So we have 8 tin vacancies. For each, the table shows the defect formation energy and outward shift of the neighbours, calculated with LDA. The code was the unnamed code.

| crystal | crystal structure | defect | defect formation energy (eV) | mean outward shift of neighbours (Å) |
|---|---|---|---|---|
| Si3Ge3Sn2C2 | R3m | Sn vacancy (4-fold site), cell of 29 atoms | -0.701 | 0.13 |
| Ba2TiSnO6 | Fm-3m | Sn vacancy, cell of 39 atoms | 10.953 | 0.09 |
| Si3SnC4 | P-43m | Sn vacancy, cell of 63 atoms | 5.707 | 0.00 |
| Cu3Ag3Sn2 | Pmm2 | Sn vacancy (site 1 of 2), −0.75% biaxial strain in the (100) plane, cell of 31 atoms | 1.381 | -0.04 |
| GeSn3C2 | I-4m2 | Sn vacancy (2-fold site), cell of 29 atoms | 0.835 | -0.52 |
| SiSn | Cm | Sn vacancy (site 3 of 4), cell of 31 atoms | 1.252 | -0.53 |
| Si4GeSn3 | P-43m | Sn vacancy, cell of 31 atoms | 3.074 | -0.59 |
| TiSnS4 | I-4 | Sn vacancy, cell of 29 atoms | 2.072 | -0.89 |

Compare the outward shift of the neighbours with the defect formation energy. There's no clear pattern in this table. The defects are neutral. Their energies are for atoms exchanged with the pure elements.